### Mean nearest-neighbour distance, band gap, surface energy and ionisation energy results for films that contain aluminium

All values in this table were calculated with PBEsol, using Quantum ESPRESSO 7.5. It covers the mean nearest-neighbour distance, band gap, surface energy and ionisation energy of 10 films that contain aluminium.

| crystal | crystal structure | film | mean nearest-neighbour distance (Å) | band gap (eV) | surface energy (J/m²) | ionisation energy (eV) |
|---|---|---|---|---|---|---|
| AlGa4As5(11-20) | R3m | 6.0 Å | 2.443 | 0.170 | 0.76 | 5.09 |
| Sr3AlN3(0001) | P6_3/m | 8.0 Å | 2.156 | 0.634 | 0.58 | 3.44 |
| GaAlN2(110) | P4/mmm | 4.1 Å | 2.033 | 1.124 | 1.23 | 4.48 |
| AlIn2P3(010) | Imm2 | 12.2 Å | 2.421 | 1.223 | 0.71 | 5.29 |
| AlGa5N6(10-10) | P31m | 4.8 Å | 1.862 | 1.426 | 1.98 | 5.63 |
| AlIn2As3(100) | I-4m2 | 4.2 Å | 2.506 | 1.504 | 0.52 | 5.19 |
| AlP(10-10) | wurtzite | 13.4 Å | 2.333 | 1.640 | 0.88 | 5.70 |
| AlInP2(11-20) | R3m | 4.0 Å | 2.352 | 1.963 | 0.66 | 5.74 |
| AlGaO3(110) | C2/m | 8.7 Å | 1.793 | 2.659 | 1.66 | 6.77 |
| Al2O3(11-20) | R3m | 7.5 Å | 1.797 | 3.210 | 1.66 | 6.73 |

As a rule, where the band gap was larger, the ionisation energy was higher too. Sr3AlN3(0001) and AlGa4As5(11-20) went against this trend. Sr3AlN3(0001) had the larger band gap of the two (0.634 eV against 0.170 eV), yet its ionisation energy was lower: 3.44 eV against 5.09 eV. The highest ionisation energy in the table belonged to AlGaO3(110), at 6.77 eV, and the lowest to Sr3AlN3(0001), at 3.44 eV.